A table of mean nearest-neighbour distance, electron affinity, ionisation energy and surface energy for films with (100) faces that contain oxygen

The values in the table below are the mean nearest-neighbour distance, electron affinity, ionisation energy and surface energy of 11 films with (100) faces that contain oxygen, calculated with PBEsol using Quantum ESPRESSO 7.5.

```json
[
  {"crystal": "LaYV2O8(100)", "crystal structure": "I-4m2", "film": "3.6 Å", "mean nearest-neighbour distance (Å)": 1.8077, "electron affinity (eV)": 3.55, "ionisation energy (eV)": 6.9, "surface energy (J/m²)": 0.57},
  {"crystal": "LiGaO2(100)", "crystal structure": "Pna2_1", "film": "10.8 Å", "mean nearest-neighbour distance (Å)": 1.8251, "electron affinity (eV)": 3.75, "ionisation energy (eV)": 5.7, "surface energy (J/m²)": 1.37},
  {"crystal": "YMnO3(100)", "crystal structure": "Pnma", "film": "8.4 Å", "mean nearest-neighbour distance (Å)": 1.9620, "electron affinity (eV)": 4.04, "ionisation energy (eV)": 4.2, "surface energy (J/m²)": 1.11},
  {"crystal": "HfTiO4(100)", "crystal structure": "I-4m2", "film": "9.7 Å", "mean nearest-neighbour distance (Å)": 1.9211, "electron affinity (eV)": 4.10, "ionisation energy (eV)": 6.4, "surface energy (J/m²)": 0.87},
  {"crystal": "MnSeO3(100)", "crystal structure": "Pnma", "film": "9.0 Å", "mean nearest-neighbour distance (Å)": 1.8095, "electron affinity (eV)": 4.46, "ionisation energy (eV)": 5.2, "surface energy (J/m²)": 0.48},
  {"crystal": "MgTa2O6(100)", "crystal structure": "P4_2/mnm", "film": "7.1 Å", "mean nearest-neighbour distance (Å)": 1.9076, "electron affinity (eV)": 4.85, "ionisation energy (eV)": 8.0, "surface energy (J/m²)": 1.23},
  {"crystal": "ZrSi3O8(100)", "crystal structure": "Cmmm", "film": "9.1 Å", "mean nearest-neighbour distance (Å)": 1.7717, "electron affinity (eV)": 4.87, "ionisation energy (eV)": 6.8, "surface energy (J/m²)": 1.18},
  {"crystal": "CaMnO3(100)", "crystal structure": "Pnma", "film": "7.9 Å", "mean nearest-neighbour distance (Å)": 1.9140, "electron affinity (eV)": 5.26, "ionisation energy (eV)": 5.5, "surface energy (J/m²)": 1.18},
  {"crystal": "TiO2(100)", "crystal structure": "Pbcn", "film": "9.1 Å", "mean nearest-neighbour distance (Å)": 1.8368, "electron affinity (eV)": 5.35, "ionisation energy (eV)": 7.8, "surface energy (J/m²)": 1.30},
  {"crystal": "HfMoO5(100)", "crystal structure": "Pmn2_1", "film": "9.6 Å", "mean nearest-neighbour distance (Å)": 1.8587, "electron affinity (eV)": 5.47, "ionisation energy (eV)": 7.0, "surface energy (J/m²)": 0.31},
  {"crystal": "PbO2(100)", "crystal structure": "Pbcn", "film": "10.1 Å", "mean nearest-neighbour distance (Å)": 2.1187, "electron affinity (eV)": 7.55, "ionisation energy (eV)": 7.8, "surface energy (J/m²)": 1.17}
]
```

The ionisation energy and the surface energy do not seem to be connected in any obvious way here. Although the ionisation energy of LaYV2O8(100) (6.9 eV) is close to that of ZrSi3O8(100) (6.8 eV), the two crystals are quite far apart in surface energy, with 0.57 J/m² against 1.18 J/m².